### How crystals of the CsCl type differ in lattice parameters a

None of the values below were measured. The lattice parameters a of these 7 crystals of the CsCl type were calculated with BLYP+D4 in VASP. Unlike the other columns, the mean atomic mass needs no calculation, since the formula alone fixes it.

| crystal | mean atomic mass (u) | a (Å) |
|---|---|---|
| CuPd | 85.0 | 3.01 |
| AlNi | 42.8 | 2.85 |
| BiS | 120.5 | 3.60 |
| InPd | 110.6 | 3.31 |
| AlFe | 41.4 | 2.84 |
| MgB | 17.6 | 2.86 |
| TlBr | 142.1 | 4.14 |

As a rule, lattice parameter a and mean atomic mass rise together in this table. Not every pair fits. With a lattice parameter a of 2.86 Å, MgB is ahead of AlNi at 2.85 Å, but its mean atomic mass of 17.6 u is lower than the 42.8 u of AlNi. TlBr tops the list for lattice parameter a with 4.14 Å, while AlFe comes last with 2.84 Å.